Calculated here with PET-OMat-S in UPET 0.3.1: density and volume per atom of 7 crystals that contain barium, one row per crystal. The column for mean atomic mass is fixed by each formula and was not calculated.

| crystal | structure | mean atomic mass (u) | density (g/cm³) | volume per atom (Å³) |
|---|---|---|---|---|
| Ba2CuTe3 | P-6 | 120.2 | 4.0 | 49.697 |
| BaPbO3 | P6_3/mmc | 78.5 | 7.1 | 18.373 |
| Ba4ZrHfTi2O12 | Amm2 | 55.3 | 6.4 | 14.271 |
| Ba2NbFeO6 | Pmm2 | 51.9 | 6.2 | 14.024 |
| Ba2TiOF6 | Cc | 45.3 | 4.6 | 16.162 |
| BaGeF6 | R-3m | 40.5 | 4.6 | 14.621 |
| BaCaMn2O6 | P-6m2 | 38.3 | 4.8 | 13.368 |

Ba2CuTe3 has the largest volume per atom of the set, 49.697 Å³, while the smallest volume per atom is that of BaCaMn2O6, 13.368 Å³. Crystals with a higher mean atomic mass tend to have a larger volume per atom as well, though not in every case. An exception is Ba4ZrHfTi2O12 against Ba2TiOF6. Its mean atomic mass is higher (55.3 u against 45.3 u), yet its volume per atom is smaller (14.271 Å³ against 16.162 Å³).